For 12 crystals that contain silicon I computed the density and volume per atom using vdW-DF-cx as implemented in SIESTA 5.4.2. The values are collected below. The column with mean atomic mass is taken from the formula, not from any calculation.

```
crystal,structure,mean atomic mass (u),density (g/cm³),volume per atom (Å³)
SiGe2,I-4m2,58,4.250,22.574
Si2Ge2Se7S,Cm,66,4.940,22.024
SiGe,P-3m1,50,3.804,21.981
MgSiP2,Pna2_1,29,2.225,21.334
CaSi2,I4_1/amd,32,2.601,20.479
Si6SnC,Cm,37,3.297,18.836
Be2Si2As3P,Pm,41,3.685,18.582
Zr3TaSi3Ge,Pm,76,7.384,17.191
ZrPtSi,Pnma,105,10.683,16.290
NiSi,P4/mmm,43,6.370,11.311
Cu4SiGeO8,I-4m2,34,5.449,10.511
Si3N4,I-43d,20,3.408,9.764
```

ZrPtSi has the highest density in the table, 10.683 g/cm³, and MgSiP2 the lowest, 2.225 g/cm³. As a rule, a higher density goes with a higher mean atomic mass in this table. An exception I find is Cu4SiGeO8, whose density (5.449 g/cm³) is higher than that of SiGe (3.804 g/cm³) while its mean atomic mass (34 u) is lower than that of SiGe (50 u). I find SiGe less dense than Cu4SiGeO8 even though its atoms are heavier. This comes from the volume per atom, which is 21.981 Å³ for SiGe and 10.511 Å³ for Cu4SiGeO8. A further exception appears when I compare NiSi with SiGe2. NiSi has the higher density of the two, 6.370 g/cm³ against 4.250 g/cm³, yet the mean atomic mass of NiSi is lower, with 43 u against 58 u for SiGe2. The lower density of SiGe2 compared with NiSi is explained by the room its atoms take up, 22.574 Å³ per atom against 11.311 Å³. That more than makes up for their greater mass.